Table of density of states near the Fermi level and degree of spin polarisation near the Fermi level for crystals that contain silver

Calculated here with LAK in VASP: density of states near the Fermi level and degree of spin polarisation near the Fermi level of 8 crystals that contain silver, one row per crystal. Before these calculations, all crystal structures had been relaxed with PBEsol. For reference, the mean atomic mass is read off the formula rather than calculated.

```
crystal,mean atomic mass (u),DOS within 0.2 eV of the Fermi level (states/eV per atom),degree of spin polarisation (%)
CrAgTe2 (R3m),104,0.1,89
K2MnAgF6 (Fm-3m),35,0.2,100
CoCuAgSn (F-43m),87,0.3,17
TbGaAg2 (Heusler),111,0.3,12
CoAg (WC type),83,0.4,41
MnCoAg2O4 (I-4m2),49,0.4,45
BaIn2CoAg (I4mm),107,0.6,3
Co3NiCu3Ag (P-6m2),67,0.6,55
```

Crystals with a higher mean atomic mass tend to have a lower degree of spin polarisation near the Fermi level, though not in every case. Not every pair follows the tendency. The mean atomic mass of CrAgTe2 is higher than that of CoAg (104 u versus 83 u), while its degree of spin polarisation near the Fermi level of 89 % is higher than the 41 % of CoAg. Looking down the degree of spin polarisation near the Fermi level column, the values run from 3 % for BaIn2CoAg to 100 % for K2MnAgF6.